For 10 crystals of space group Pmm2, the table gives the mean nearest-neighbour distance, density of states near the Fermi level and density as r2SCAN calculations in the unnamed code yield them. The mean atomic mass does not come from the calculations but follows directly from the formula.

```
crystal,mean nearest-neighbour distance (Å),DOS within 0.2 eV of the Fermi level (states/eV per atom),mean atomic mass (u),density (g/cm³)
ZrNbGe2O6,1.99,0.2,43,5.17
NbPb2SbO6,2.04,0.2,73,7.25
SiGe4C3,2.06,0.1,44,5.10
TaVCN,2.15,0.6,64,10.68
AlGa3Bi3N,2.48,0.4,110,7.24
NbV2WSi4,2.52,0.5,61,7.16
In3Ni2Cu2Sn,2.58,0.5,88,8.73
LiZrNbAg,2.68,0.9,75,6.86
Zn3Ag3Pb2,2.79,0.3,117,9.64
Au3Pd,2.83,0.3,174,17.16
```

Of all entries, Au3Pd shows the highest density (17.16 g/cm³), while SiGe4C3 shows the lowest (5.10 g/cm³). Crystals with a higher mean atomic mass tend to have a higher density as well. Compare AlGa3Bi3N with TaVCN: the mean atomic mass of AlGa3Bi3N, 110 u, exceeds that of TaVCN, 64 u, yet the density of AlGa3Bi3N, 7.24 g/cm³, is lower than the 10.68 g/cm³ of TaVCN. The lower density of AlGa3Bi3N compared with TaVCN comes from a larger volume per atom: 25.2 Å³, against 10.0 Å³. This outweighs the heavier atoms of AlGa3Bi3N. Calculations like these do not establish that every crystal here can be made. Several exist only on paper.